For 13 crystals of space group C222, the density, formation energy and mean nearest-neighbour distance were computed at the PBE level with VASP 6.6.1. The table gives the results.

```json
[
  {"crystal": "Ti8SeC2S", "density (g/cm³)": 4.4, "formation energy (eV/atom)": -0.50, "mean nearest-neighbour distance (Å)": 2.17},
  {"crystal": "MgZn3Cd2O6", "density (g/cm³)": 5.4, "formation energy (eV/atom)": -1.47, "mean nearest-neighbour distance (Å)": 2.04},
  {"crystal": "SnC2O6", "density (g/cm³)": 3.6, "formation energy (eV/atom)": -0.82, "mean nearest-neighbour distance (Å)": 1.45},
  {"crystal": "Y2TaNbO8", "density (g/cm³)": 5.4, "formation energy (eV/atom)": -3.17, "mean nearest-neighbour distance (Å)": 2.03},
  {"crystal": "In6P5N", "density (g/cm³)": 4.9, "formation energy (eV/atom)": -0.12, "mean nearest-neighbour distance (Å)": 2.43},
  {"crystal": "HfNb3Si8", "density (g/cm³)": 6.3, "formation energy (eV/atom)": -0.53, "mean nearest-neighbour distance (Å)": 2.58},
  {"crystal": "In8AuPd", "density (g/cm³)": 8.0, "formation energy (eV/atom)": -0.16, "mean nearest-neighbour distance (Å)": 2.83},
  {"crystal": "TaNbCr2O8", "density (g/cm³)": 5.7, "formation energy (eV/atom)": -2.41, "mean nearest-neighbour distance (Å)": 1.99},
  {"crystal": "Nb2Al5Ga", "density (g/cm³)": 5.1, "formation energy (eV/atom)": -0.41, "mean nearest-neighbour distance (Å)": 2.71},
  {"crystal": "TiSi3O8", "density (g/cm³)": 3.8, "formation energy (eV/atom)": -2.65, "mean nearest-neighbour distance (Å)": 1.80},
  {"crystal": "AlGa2In3As4P2", "density (g/cm³)": 4.7, "formation energy (eV/atom)": -0.30, "mean nearest-neighbour distance (Å)": 2.50},
  {"crystal": "TaW2Si6", "density (g/cm³)": 9.5, "formation energy (eV/atom)": -0.33, "mean nearest-neighbour distance (Å)": 2.56},
  {"crystal": "W2MoGe6", "density (g/cm³)": 10.7, "formation energy (eV/atom)": 0.07, "mean nearest-neighbour distance (Å)": 2.67}
]
```

No crystal in the table exceeds the mean nearest-neighbour distance of In8AuPd, and none falls below that of SnC2O6. In most pairs of crystals, the one with the larger mean nearest-neighbour distance also has the higher formation energy.

Nb2Al5Ga and In6P5N go against this tendency. Nb2Al5Ga has the larger mean nearest-neighbour distance (2.71 Å against 2.43 Å), yet its formation energy, -0.41 eV/atom, is lower than that of In6P5N, -0.12 eV/atom. A similar mean nearest-neighbour distance does not guarantee a similar formation energy. MgZn3Cd2O6 and Y2TaNbO8 have mean nearest-neighbour distances of 2.04 Å and 2.03 Å but formation energies of -1.47 eV/atom and -3.17 eV/atom.

Densities from PBE are usually slightly too low, as the volumes it gives are slightly larger than measured.